Calculations with PBEsol in GPAW 26.7.0 gave the band gap and ionisation energy for 13 films that contain mercury, which are tabulated below. The calculations were carried out on structures relaxed with r2SCAN.

```
crystal          crystal structure    film  band gap (eV)  ionisation energy (eV)
ZnHgSeS(11-20)                 R3m   6.0 Å            1.4                   5.724
ZnHgS2(10-10)               P6_3mc  10.2 Å            0.7                   5.572
HgSe(10-10)                 P3_121   6.2 Å            1.1                   5.566
Hg2SeS(11-20)                 P3m1  10.6 Å            0.6                   5.508
ZnHgTeSe(11-20)               P3m1  10.8 Å            0.8                   5.322
Hg3TeS2(11-20)                P3m1   8.8 Å            0.8                   5.302
MgCdHgTe3(010)                Imm2   6.9 Å            1.4                   5.244
Hg2TeS(11-20)                  R3m   4.4 Å            1.4                   5.243
HgPbS2(11-20)                  R3m   4.1 Å            1.8                   5.154
HgCdTe2(11-20)                 R3m   9.4 Å            1.0                   5.148
ZnHg2Te3(010)                 Imm2   6.9 Å            1.0                   5.053
HgGeS(11-20)                  P3m1   8.9 Å            0.6                   5.026
HgP4(010)                   P2_1/c  15.6 Å            0.5                   4.884
```

The band gap ranged from 0.5 eV for HgP4(010) to 1.8 eV for HgPbS2(11-20). The values gave no indication of a clear link between the ionisation energy and the band gap. Despite a similar ionisation energy, 5.154 eV for HgPbS2(11-20) and 5.148 eV for HgCdTe2(11-20), their band gap differed markedly, at 1.8 eV and 1.0 eV.